Calculated work function and density of states near the Fermi level are given for 19 films with (10-10) faces, using HSE06 as implemented in the unnamed plane-wave code. Prior to these calculations, the geometries were relaxed using r2SCAN.

| crystal | crystal structure | film | work function (eV) | DOS within 0.2 eV of the Fermi level (states/eV per atom) |
|---|---|---|---|---|
| Fe2Co3Ge(10-10) | P-3m1 | 10.3 Å | 4.281 | 0.159 |
| Zn5Au(10-10) | P-62m | 12.4 Å | 3.747 | 0.190 |
| CrAg2O2(10-10) | P-3m1 | 5.0 Å | 4.957 | 0.198 |
| WB3(10-10) | R-3m | 7.5 Å | 5.585 | 0.224 |
| YZrN2(10-10) | R-3m | 9.5 Å | 3.772 | 0.250 |
| Cu3Ge(10-10) | P6_3/mmc | 13.6 Å | 4.590 | 0.259 |
| Ni2Cu7(10-10) | P-31m | 7.5 Å | 4.008 | 0.318 |
| Ta2AlC(10-10) | P6_3/mmc | 13.3 Å | 4.223 | 0.339 |
| YGaPt2(10-10) | P6_3/mmc | 11.3 Å | 3.654 | 0.380 |
| HfGaNi(10-10) | P-62m | 11.8 Å | 4.064 | 0.383 |
| Cr2N(10-10) | P-31m | 8.2 Å | 4.343 | 0.421 |
| NbS(10-10) | NiAs type | 11.3 Å | 3.976 | 0.431 |
| Nb2Al3Cu(10-10) | P6_3/mmc | 8.8 Å | 4.216 | 0.441 |
| Zr6GeBi2(10-10) | P-62m | 19.8 Å | 3.750 | 0.459 |
| Nb2Al3Ni(10-10) | P6_3/mmc | 4.4 Å | 4.138 | 0.560 |
| Zr6ZnSb2(10-10) | P-62m | 13.2 Å | 3.588 | 0.658 |
| Mo2C(10-10) | P-31m | 4.5 Å | 4.279 | 0.708 |
| Ag2Pd7(10-10) | P-31m | 8.3 Å | 4.550 | 0.869 |
| Ta6Nb(10-10) | R-3 | 10.6 Å | 4.420 | 0.923 |

We see no systematic dependence of density of states near the Fermi level on work function here. Cr2N(10-10) and Ta6Nb(10-10) have nearly equal work functions (4.343 eV and 4.420 eV) but clearly different densities of states near the Fermi level (0.421 states/eV per atom and 0.923 states/eV per atom).